Computed density and formation energy of selected crystals that contain tin

The table below lists the density and formation energy of 10 crystals that contain tin, as calculated with rev-vdW-DF2 in VASP. While the other quantities are calculated, the mean atomic mass is fixed by the chemical formula.

```
crystal       structure  density (g/cm³)  formation energy (eV/atom)  mean atomic mass (u)
GeSnBi2S5           R3m            5.684                     -0.4217                 85.51
Sn2Te3S              Cm            6.151                     -0.1676                108.71
TiTaSnS6             R3            4.718                     -1.0083                 59.99
Nb2Sn2SeS7         P3m1            4.758                     -0.6515                 60.55
Sn4Te2Se3SO2         Pm            5.472                     -0.5021                 85.92
SnICl              Pnma            5.003                     -1.0159                 93.69
ZnSn2O3          P4/nmm            5.609                     -1.3505                 58.47
Pt3SnTe8           C2/m            8.998                     -0.3155                143.73
TiMoSnTe6            Cm            6.924                     -0.3074                114.24
GeSnSb4Te5S3         Pm            5.770                     -0.1882                100.90
```

Taken as a whole, the data suggest that a higher density is usually accompanied by a higher mean atomic mass. One departure from this pattern concerns GeSnBi2S5 and SnICl. The density of GeSnBi2S5 is higher (5.684 g/cm³ against 5.003 g/cm³), while its mean atomic mass is lower (85.51 u against 93.69 u). A larger volume per atom, 31.1 Å³ against 25.0 Å³, makes SnICl less dense than GeSnBi2S5, although the atoms of SnICl are heavier on average. The same departure is seen for ZnSn2O3 relative to Nb2Sn2SeS7: with 5.609 g/cm³ against 4.758 g/cm³, ZnSn2O3 has the higher density, and yet its mean atomic mass (58.47 u) is lower than that of Nb2Sn2SeS7 (60.55 u). Although its atoms are heavier, Nb2Sn2SeS7 is the less dense of the two, because they take up more room: a volume per atom of 21.1 Å³ against 17.3 Å³ for ZnSn2O3. Among the crystals listed, Pt3SnTe8 has the highest density, at 8.998 g/cm³, and TiTaSnS6 the lowest, at 4.718 g/cm³.